Table of Drude plasma energy, maximum zone-centre phonon frequency without LO shift, Young's modulus and formation energy for crystals of space group Cmmm

The table lists the Drude plasma energy, maximum zone-centre phonon frequency without LO shift, Young's modulus and formation energy of 8 crystals of space group Cmmm, calculated with PBEsol in the unnamed code.

| crystal | Drude plasma energy (eV) | max. phonon at Γ, no LO shift (cm⁻¹) | Young's modulus (GPa) | formation energy (eV/atom) |
|---|---|---|---|---|
| In3CoNi2 | 4.466 | 258.85 | 155 | −0.123 |
| V5Si | 3.379 | 393.10 | 170 | −0.275 |
| TiTaMo4 | 6.731 | 266.33 | 281 | −0.176 |
| NbMo3 | 7.547 | 262.14 | 287 | −0.060 |
| V5Ru | 6.224 | 310.08 | 184 | −0.217 |
| TiSiC | 5.121 | 753.92 | 108 | −0.109 |
| In3Ni2Au | 5.135 | 230.88 | 119 | −0.208 |
| Ta5V | 7.468 | 216.64 | 174 | 0.037 |

Crystals with a higher Drude plasma energy mostly have a higher Young's modulus as well. Compare TiSiC and V5Si. The Drude plasma energy of TiSiC is higher, 5.121 eV against 3.379 eV, yet its Young's modulus of 108 GPa is lower than the 170 GPa of V5Si. NbMo3 has the highest Drude plasma energy in the table, at 7.547 eV, and V5Si the lowest, at 3.379 eV.